For 16 crystals that contain germanium, the minimum direct gaps were calculated with GLLB-SC using GPAW 26.7.0. The results are given below. The crystal structures had been relaxed beforehand with PBEsol. The mean atomic mass in the table is taken from the chemical formula, not from the calculations.

```
crystal,minimum direct gap (eV),mean atomic mass (u)
CaTi2GeO6 (Fm-3m),4.126,30
TiGeO4 (Imm2),6.077,31
Al4GeO8 (C2/m),6.879,24
Ge3TeSeS (Cm),0.668,76
MgTiGeO5 (Amm2),4.982,28
WGePbO6 (P2),5.340,62
GePbSeS3 (P1),1.542,76
Ge3Sn2Te3S2 (Cm),0.469,90
SiGe3 (P-4m2),0.873,61
Ge2TeSe (R-3m),0.410,88
GeB12C2 (Cm),3.618,15
Ge3SnC4 (P3m1),2.858,48
Si7Ge3 (Imm2),1.127,41
GeO2 (Fd-3m),5.520,35
Mg2GeO4 (spinel),6.090,26
Ge2SnSe3 (Cm),0.425,83
```

In most cases, a higher mean atomic mass goes with a smaller minimum direct gap. The tendency does not hold for TiGeO4 and GeB12C2. Although TiGeO4 has the higher mean atomic mass, 31 u compared with 15 u, its minimum direct gap of 6.077 eV is larger than the 3.618 eV of GeB12C2.